## Crystals of space group P-3m1: calculated effective electron mass, band gap and effective hole mass

Calculated values of effective electron mass, band gap and effective hole mass are reported here for 8 crystals of space group P-3m1. They were obtained with GPAW 26.7.0 at the r2SCAN level. The mean atomic mass listed in the table is not a calculated quantity but follows directly from the chemical formula.

| crystal | electron mass (mₑ) | band gap (eV) | hole mass (mₑ) | mean atomic mass (u) |
|---|---|---|---|---|
| Na2AgI3 | 0.27 | 3.13 | 1.0 | 89 |
| KAgI2 | 0.27 | 2.86 | 0.9 | 100 |
| Ba3HfTi2O9 | 0.69 | 2.56 | 1.2 | 55 |
| YBiO3 | 0.57 | 2.52 | 1.0 | 69 |
| CaMg2As2 | 0.39 | 1.68 | 0.3 | 48 |
| CaAl2C2 | 0.40 | 1.16 | 0.5 | 24 |
| CaMg2Bi2 | 0.30 | 1.12 | 0.2 | 101 |
| MgPb2Se3 | 0.25 | 0.69 | 0.2 | 113 |

Na2AgI3 shows the largest band gap of all entries, 3.13 eV. At the other end of the range lies MgPb2Se3, with 0.69 eV. Crystals with a larger band gap generally also have a larger effective hole mass, although the trend is not without exceptions. The trend does not hold for Na2AgI3 and Ba3HfTi2O9. The band gap is larger for Na2AgI3 (3.13 eV) than for Ba3HfTi2O9 (2.56 eV), but the effective hole mass of Na2AgI3, 1.0 mₑ, is smaller than the 1.2 mₑ of Ba3HfTi2O9. The 3 crystals that contain magnesium have a mean band gap of 1.16 eV, compared with 2.45 eV for the remainder.